The table below lists the maximum shift of a host atom and outward shift of the neighbours of 10 point defects in crystals that contain selenium, all calculated with rev-vdW-DF2 in VASP 6.6.1.

| crystal | crystal structure | defect | max. shift of a host atom (Å) | mean outward shift of neighbours (Å) |
|---|---|---|---|---|
| PtSnSe2S2 | Pm | Pt-on-S antisite (next to 1 Pt and 2 Sn), cell of 24 atoms | 0.6 | -0.123 |
| W3MoSe4S4 | Pmm2 | Se-on-W antisite (site 3 of 3), cell of 24 atoms | 0.2 | 0.143 |
| SnBiSbSe4 | R3m | Se-on-Sb antisite, cell of 28 atoms | 0.2 | 0.065 |
| GeSb2Se4 | – | Ge-on-Sb antisite (site 2 of 2), sheet, cell of 28 atoms | 0.2 | -0.041 |
| NbW3Se8 | Pmm2 | Se vacancy (site 1 of 4), cell of 23 atoms | 0.1 | -0.067 |
| GeSe | R3m | Ge-on-Se antisite, cell of 32 atoms | 0.1 | -0.053 |
| Ge2SeS | Pmn2_1 | Se-on-S antisite (site 1 of 2), cell of 32 atoms | 0.1 | 0.084 |
| PbSe | rock salt | Se-on-Pb antisite, cell of 32 atoms | 0.0 | -0.049 |
| WMoTeSe3 | P3m1 | Se-on-Te antisite (next to 3 W), cell of 36 atoms | 0.0 | -0.046 |
| HfTaSe4 | P-3m1 | Hf vacancy, cell of 23 atoms | 0.0 | -0.030 |

In this table, the outward shift of the neighbours and the maximum shift of a host atom show no clear relation to each other. Of all the crystals in the table, the Se-on-W antisite in W3MoSe4S4 has the largest outward shift of the neighbours at 0.143 Å, while the Pt-on-S antisite in PtSnSe2S2 has the smallest outward shift of the neighbours at -0.123 Å.